## Density and volume per atom of crystals of space group P4/mmm that contain oxygen

Listed below are the density and volume per atom of 6 crystals of space group P4/mmm that contain oxygen. The values were calculated with VASP at the PBE level. Slightly larger volumes than measured are usually obtained with PBE, and the densities are therefore slightly too low.

| crystal | density (g/cm³) | volume per atom (Å³) |
|---|---|---|
| TaOF | 9.62 | 12.43 |
| Fe2PbO | 8.66 | 16.05 |
| Cd2BiO2 | 7.19 | 21.52 |
| Cu3O2 | 6.11 | 12.11 |
| SrVO3 | 5.36 | 11.56 |
| Al3BiO | 5.23 | 19.43 |

Within this table, the volume per atom shows no systematic dependence on the density. The mean atomic mass, in u, is divided by the volume per atom, in Å³, to give the density, which is converted to g/cm³ by multiplication by 1.6605. With 9.62 g/cm³, the density of TaOF is the highest in the set. The lowest density, 5.23 g/cm³, is calculated for Al3BiO.